### Minimum direct gaps computed for crystals that contain tin

The table lists minimum direct gaps for 15 crystals that contain tin, calculated with LDA in GPAW. The crystal structures had been relaxed with r2SCAN before these calculations. Mean atomic masses follow from the formulas, not from the calculations.

| crystal | structure | minimum direct gap (eV) | mean atomic mass (u) |
|---|---|---|---|
| Si2Sn | I-4m2 | 0.265 | 58 |
| CdGe2SnN4 | Cm | 0.575 | 54 |
| TiSnO3 | Imma | 0.623 | 43 |
| ZnGe2SnN4 | Cm | 0.772 | 48 |
| SnO2 | Pbca | 0.967 | 50 |
| Ge3SnO8 | Immm | 1.273 | 39 |
| Si2SnPbO8 | Imm2 | 1.298 | 43 |
| ScAuSn | half-Heusler | 1.324 | 120 |
| SnO2 | P3_221 | 1.868 | 50 |
| Na4SnO3 | Cc | 1.999 | 32 |
| Ba3Ti2SnO9 | Cmmm | 2.342 | 51 |
| Sr6SnO8 | Fm-3m | 2.423 | 51 |
| TiSnPb2O6 | Fm-3m | 2.543 | 68 |
| Hf3SnO8 | Immm | 2.577 | 65 |
| CsKSnH6O6 | R3 | 3.526 | 26 |

The minimum direct gap ranges from 0.265 eV for Si2Sn to 3.526 eV for CsKSnH6O6. No clear link between mean atomic mass and minimum direct gap appears in these data. The 11 crystals that contain oxygen have a mean minimum direct gap of 1.949 eV, the others one of 0.734 eV.